# Results for crystals of space group P3m1 that contain platinum: density of states near the Fermi level and density

Listed are 7 crystals of space group P3m1 that contain platinum with their density of states near the Fermi level and density, each calculated with PBEsol in GPAW 26.7.0.

\begin{tabular}{lrr}
\hline
crystal & DOS within 0.2 eV of the Fermi level (states/eV per atom) & density (g/cm³) \\
\hline
Pt7Rh3 & 1.86 & 18.868 \\
NiCuPt & 1.18 & 13.965 \\
Cu2PtRh & 1.02 & 13.396 \\
Co3Cu4Pt & 0.63 & 11.063 \\
PtTeSe & 0.34 & 10.241 \\
CoPtRuSi6 & 0.36 & 6.700 \\
Ba2NiPtS6 & 0.13 & 5.517 \\
\hline
\end{tabular}

On the whole, the density of states near the Fermi level rises with the density, though not in every case. A counterexample is PtTeSe, whose density of 10.241 g/cm³ is higher than the 6.700 g/cm³ of CoPtRuSi6, while its density of states near the Fermi level, 0.34 states/eV per atom, is lower than the 0.36 states/eV per atom found for CoPtRuSi6. The density of states near the Fermi level of Pt7Rh3, 1.86 states/eV per atom, is the highest in the table, and that of Ba2NiPtS6, 0.13 states/eV per atom, is the lowest.